I used UPET with PET-OMat-S to calculate the mean nearest-neighbour distance, estimated Vickers hardness and elastic constant C44 of 8 crystals that contain phosphorus, and the table lists the results.

\begin{tabular}{lrrr}
\hline
crystal & mean nearest-neighbour distance (Å) & estimated Vickers hardness (GPa) & C44 (GPa) \\
\hline
B4AsP3 (I-42m) & 1.9806 & 21.08 & 158.7 \\
Al2SbP (P-4m2) & 2.4935 & 5.30 & 43.4 \\
AlGa4P4N (R3m) & 2.2496 & 7.07 & 43.2 \\
In4SbAs2P (P-42m) & 2.6675 & 3.67 & 32.5 \\
Al2In3P5 (R3m) & 2.4531 & 5.40 & 32.0 \\
Ga5Sb2As2P (R3m) & 2.5026 & 5.03 & 30.0 \\
In6Sb5P (P-4m2) & 2.8105 & 2.90 & 26.0 \\
GaInSbP (R3m) & 2.5585 & 4.41 & 24.9 \\
\hline
\end{tabular}

Ordering the table by mean nearest-neighbour distance gives precisely the opposite sequence to ordering it by estimated Vickers hardness. Among these crystals, the mean nearest-neighbour distance reaches its maximum of 2.8105 Å for In6Sb5P and its minimum of 1.9806 Å for B4AsP3.